The density and volume per atom of 9 crystals of space group P4/mmm follow. They were calculated with VASP 6.6.1, using PBE. The mean atomic mass is not a calculated result. It follows from the formula.

\begin{tabular}{lrrr}
\hline
crystal & mean atomic mass (u) & density (g/cm³) & volume per atom (Å³) \\
\hline
NaBI4 & 90 & 4.3 & 35.0 \\
AgI2 & 121 & 5.8 & 34.6 \\
Ta2Bi2O & 159 & 9.5 & 27.8 \\
Sn3TeO2 & 86 & 6.5 & 21.8 \\
RuBi & 155 & 13.1 & 19.6 \\
TiPdSe2 & 78 & 7.7 & 16.8 \\
CuF & 41 & 6.4 & 10.7 \\
CuH2 & 22 & 3.8 & 9.6 \\
PtB5 & 42 & 8.6 & 8.0 \\
\hline
\end{tabular}

Of all entries, NaBI4 has the largest volume per atom: 35.0 Å³. At the other end is PtB5, with 8.0 Å³. In most cases a larger volume per atom goes with a higher mean atomic mass. This is a tendency, not a law. An exception: NaBI4 has a larger volume per atom than Ta2Bi2O (35.0 Å³ against 27.8 Å³). Its mean atomic mass is lower all the same (90 u against 159 u). With PBE, volumes usually come out slightly above measured values. Densities come out slightly below.